Band gap, effective electron mass and effective hole mass of sheets that contain indium

The numbers in this table are calculated, not measured: band gap, effective electron mass and effective hole mass for 9 sheets that contain indium, from LDA runs in SIESTA 5.4.2. The crystal structures were relaxed beforehand with r2SCAN+D3(BJ).

| crystal | form | band gap (eV) | electron mass (mₑ) | hole mass (mₑ) |
|---|---|---|---|---|
| InTe | single layer | 1.459 | 0.14 | 3.23 |
| In2SeS | 3 layers | 0.870 | 0.15 | 2.80 |
| Ga3InSe4 | 2 layers | 1.245 | 0.13 | 2.32 |
| GaInSe2 | 3 layers | 0.781 | 0.13 | 2.06 |
| Ga3In3Te2Se4 | 2 layers | 0.953 | 0.13 | 2.05 |
| In2TeSe | 2 layers | 0.868 | 0.13 | 1.88 |
| GaIn3Te4 | 3 layers | 0.606 | 0.12 | 1.17 |
| InSe | 4 layers | 1.268 | 0.29 | 1.01 |
| In2Se3 | single layer | 1.214 | 0.19 | 0.41 |

Sorting by band gap leaves the effective hole mass column without any clear trend. InTe comes out with the largest effective hole mass, 3.23 mₑ. The smallest effective hole mass belongs to In2Se3, at 0.41 mₑ.